# Crystals of space group Cm: calculated mean nearest-neighbour distance, band gap and density

The table lists the mean nearest-neighbour distance, band gap and density of 12 crystals of space group Cm, which we calculate with PBEsol in Quantum ESPRESSO. Unlike the other columns, the mean atomic mass follows directly from the formula.

| crystal | mean nearest-neighbour distance (Å) | band gap (eV) | mean atomic mass (u) | density (g/cm³) |
|---|---|---|---|---|
| Al2Ga3BN6 | 1.7964 | 2.981 | 30 | 4.898 |
| Al7AsP6 | 2.3719 | 1.346 | 32 | 2.569 |
| Y3Sc2GaN6 | 2.2327 | 0.354 | 43 | 5.634 |
| ZrWMoO8 | 1.8027 | 2.847 | 45 | 4.627 |
| Al6SbAs4P | 2.4388 | 1.125 | 51 | 3.633 |
| Mg4TeSe2S | 2.5370 | 1.894 | 52 | 3.218 |
| In5BN6 | 1.9491 | 0.000 | 56 | 6.779 |
| MgZn3Hg2Se6 | 2.4948 | 0.278 | 91 | 6.066 |
| In6SbAs3P2 | 2.5970 | 0.000 | 91 | 5.391 |
| WMoBiP3 | 2.4046 | 0.000 | 97 | 9.678 |
| Sr3La4 | 3.7344 | 0.000 | 117 | 4.812 |
| Hg6Te5Se | 2.7560 | 0.000 | 160 | 7.877 |

In most cases, a larger band gap goes with a lower mean atomic mass. Mg4TeSe2S and Y3Sc2GaN6 go against this tendency. The band gap of Mg4TeSe2S is larger (1.894 eV against 0.354 eV), yet its mean atomic mass is higher (52 u against 43 u).